# Crystals of three elements and their densities of states near the Fermi level

Table entries give the densities of states near the Fermi level for 12 crystals of three elements. These values come from revPBE calculations carried out in PySCF 2.15.1. The crystal structures had been relaxed with PBE before these calculations. The mean atomic mass requires no calculation of the crystal. It is fixed by the composition.

```
crystal,DOS within 0.2 eV of the Fermi level (states/eV per atom),mean atomic mass (u)
Si2Ge3C (P3m1),0.08,47.68
Hg2SbCl (R3m),0.19,139.60
TaNbN2 (P-6m2),0.19,75.47
Hg2BiCl (R3m),0.20,161.40
Al2NiCu (P4/mmm),0.23,44.05
Gd3AlC (Pm-3m),0.52,102.15
CaMnSi (P4/nmm),0.68,41.03
CrCoB2 (Amm2),0.80,33.14
Ti2MnOs (Heusler),0.82,85.23
HgBiO2 (P4mm),0.96,110.39
Gd3AlB (Pm-3m),0.99,101.91
NdGaO3 (cubic perovskite),1.46,52.39
```

The density of states near the Fermi level ranges from 0.08 states/eV per atom for Si2Ge3C to 1.46 states/eV per atom for NdGaO3. The mean atomic mass does not follow the density of states near the Fermi level in any evident way.